Crystals that contain oxygen: minimum direct gaps

For 10 crystals that contain oxygen, we calculated minimum direct gaps with PBE+SOC, using FLEUR. The results are given in the following table. The geometries were taken from an earlier relaxation with PBEsol. The mean atomic mass requires no calculation of the crystal. It is obtained from the formula alone.

```
crystal	mean atomic mass (u)	minimum direct gap (eV)
Y2O3 (P-3m1)	45.2	4.680
ZrHfO4 (P-4m2)	55.6	4.365
ZrO2 (P4_2/nmc)	41.1	4.190
ZrO2 (I4_1/amd)	41.1	4.156
HfO2 (P4_2/mnm)	70.2	4.010
ZrO2 (fluorite)	41.1	3.850
HfSnO4 (P-4m2)	60.2	2.125
TiO2 (P4_2/mnm)	26.6	1.883
GeO2 (rutile)	34.9	1.623
CaCdO2 (P4/mmm)	46.1	1.298
```

The minimum direct gap ranges from 1.298 eV for CaCdO2 to 4.680 eV for Y2O3. Comparing the mean atomic mass with the minimum direct gap across the table reveals no consistent pattern.